### Ionisation energy and minimum direct gap in films that contain sulfur, calculated values

Calculated data: ionisation energy and minimum direct gap of 16 films that contain sulfur. Method: PBEsol. Program: Quantum ESPRESSO 7.5.

| crystal | crystal structure | film | ionisation energy (eV) | minimum direct gap (eV) |
|---|---|---|---|---|
| PdPtS2(110) | Pmm2 | 9.0 Å | 5.5 | 0.34 |
| PbS(110) | rock salt | 16.7 Å | 4.5 | 0.80 |
| Mg5TeS4(11-20) | R-3m | 7.5 Å | 4.7 | 1.09 |
| Cd4Te2SeS(11-20) | R3m | 4.4 Å | 5.6 | 1.96 |
| TeS2(10-11) | – | 10 Å, S at the surface | 5.4 | 0.55 |
| Zn3Hg3Se4S2(100) | – | 11 Å, S at the surface | 5.7 | 0.89 |
| CdS(11-20) | NiAs type | 11.5 Å | 6.2 | 1.17 |
| CdZnS2(11-20) | P3m1 | 9.8 Å | 6.0 | 1.94 |
| Ba2SO(11-20) | R-3m | 4.1 Å | 3.8 | 2.35 |
| La2SO6(001) | C2/c | 11.9 Å | 4.9 | 4.15 |
| GaInTeS(100) | Pmn2_1 | 4.1 Å | 5.4 | 0.88 |
| Zn4Se3S(10-10) | – | 14 Å, S at the surface | 5.8 | 1.67 |
| Mg2Zn3S5(11-20) | R3m | 7.7 Å | 6.2 | 2.75 |
| HgS(10-10) | P6_3mc | 3.6 Å | 5.1 | 0.75 |
| InCuSeS(11-20) | P3m1 | 4.0 Å | 5.1 | 1.06 |
| Cd4HgSe4S(11-20) | R3m | 6.4 Å | 5.6 | 1.28 |

The mean ionisation energy is 5.9 eV over the 4 crystals that contain zinc. Over the others it is 5.2 eV. The ionisation energy does not follow the minimum direct gap in any clear way in these data.